The table lists effective hole mass and minimum direct gap for 8 crystals that contain lead, all calculated at the WC level with SIESTA. The crystal structures were relaxed beforehand with PBE.

\begin{tabular}{lrr}
\hline
crystal & hole mass (mₑ) & minimum direct gap (eV) \\
\hline
Zn2PbSeS2 (P3m1) & 1.8 & 0.884 \\
Li2Nb2PbO7 (I4/mmm) & 1.1 & 2.108 \\
Pb3SeS2 (Imm2) & 0.1 & 0.457 \\
HfTiPb2O6 (Fm-3m) & 0.5 & 2.453 \\
Cd4PbSe5 (Imm2) & 1.8 & 1.357 \\
Ba4Hf5PbO15 (P4/mmm) & 1.8 & 3.374 \\
Si4PbC5 (R3m) & 0.6 & 1.149 \\
BaPbSeS (R3m) & 0.4 & 1.662 \\
\hline
\end{tabular}

Of all entries, Ba4Hf5PbO15 has the largest minimum direct gap (3.374 eV) and Pb3SeS2 the smallest (0.457 eV). Plotted against each other, minimum direct gap and effective hole mass show no clear pattern for these crystals.